We ran PW91 calculations in PySCF for 6 crystals that contain tin, and the table gives their effective hole mass, band gap and effective electron mass. Before these calculations, the structures were relaxed with PBE.

\begin{tabular}{lrrrr}
\hline
crystal & structure & hole mass (mₑ) & band gap (eV) & electron mass (mₑ) \\
\hline
Si3SnS8 & C2 & 1.70 & 2.223 & 0.612 \\
Cs2SnI3Cl3 & R3m & 0.88 & 0.921 & 0.370 \\
Si4SnC5 & P3m1 & 0.60 & 1.048 & 0.332 \\
Si5Sn & P31m & 0.21 & 0.321 & 0.281 \\
Cs2Sn2Br3Cl3 & P4mm & 0.07 & 0.647 & 0.149 \\
Cs2Sn2Br3Cl3 & Pmmm & 0.07 & 0.571 & 0.122 \\
\hline
\end{tabular}

In most pairs, the crystal with the larger band gap also has the larger effective electron mass. An exception appears with Si4SnC5 (band gap 1.048 eV, effective electron mass 0.332 mₑ) and Cs2SnI3Cl3 (band gap 0.921 eV, effective electron mass 0.370 mₑ): the crystal with the larger band gap, Si4SnC5, has the smaller effective electron mass. No crystal here exceeds the band gap of Si3SnS8, which is 2.223 eV, and none falls below that of Si5Sn, which is 0.321 eV.